PBEsol calculations in the unnamed plane-wave code gave the density and volume per atom listed here for 6 crystals of space group P6_3/mmc that contain chromium. Mean atomic masses come from the formulas, not from the calculations.

| crystal | density (g/cm³) | mean atomic mass (u) | volume per atom (Å³) |
|---|---|---|---|
| Cr | 7.5 | 52.0 | 11.5 |
| Cr2GeC | 7.2 | 47.2 | 10.8 |
| Cr2AlC | 5.5 | 35.7 | 10.8 |
| AlCr2C | 5.5 | 35.7 | 10.8 |
| Cr2GaC | 7.2 | 46.4 | 10.8 |
| CrO2 | 4.4 | 28.0 | 10.6 |

Cr tops the table in density with 7.5 g/cm³, while CrO2 is at the bottom with 4.4 g/cm³. On the whole, the density is higher where the mean atomic mass is higher.